## Memo on elastic constant C12, lattice parameter a and elastic constant C11 of crystals with the fcc structure

The elastic constant C12, lattice parameter a and elastic constant C11 of 13 crystals with the fcc structure are tabulated below. I obtained them from calculations with PET-OMAD-S, carried out in UPET.

| crystal | C12 (GPa) | a (Å) | C11 (GPa) |
|---|---|---|---|
| Cu | 135.5 | 3.5641 | 185.3 |
| Rh | 176.0 | 3.7777 | 472.7 |
| Ir | 240.9 | 3.8290 | 675.3 |
| Tc | 225.0 | 3.8331 | 349.1 |
| Zn | 76.9 | 3.8460 | 126.4 |
| Pd | 198.9 | 3.8740 | 219.9 |
| Pt | 247.0 | 3.9147 | 296.7 |
| Al | 61.3 | 4.0149 | 122.0 |
| Li | 11.6 | 4.3248 | 17.2 |
| Zr | 82.6 | 4.4622 | 77.0 |
| Sn | 55.2 | 4.7209 | 49.6 |
| Sr | 10.0 | 5.9239 | 15.0 |
| Ba | 5.5 | 6.1663 | 9.1 |

I find the largest lattice parameter a for Ba, 6.1663 Å, and the smallest lattice parameter a for Cu, 3.5641 Å. I see a tendency for the elastic constant C11 to run against the lattice parameter a: where the lattice parameter a is larger, the elastic constant C11 is mostly lower.

One exception is Tc: its lattice parameter a is larger than that of Cu (3.8331 Å against 3.5641 Å), yet its elastic constant C11 is higher (349.1 GPa against 185.3 GPa). Pt and Zn are a second exception: Pt has the larger lattice parameter a (3.9147 Å against 3.8460 Å), yet its elastic constant C11 of 296.7 GPa is higher than the 126.4 GPa of Zn. A close match in lattice parameter a does not mean a close match in elastic constant C11. Ir (3.8290 Å) and Tc (3.8331 Å) show this, with elastic constants C11 of 675.3 GPa and 349.1 GPa.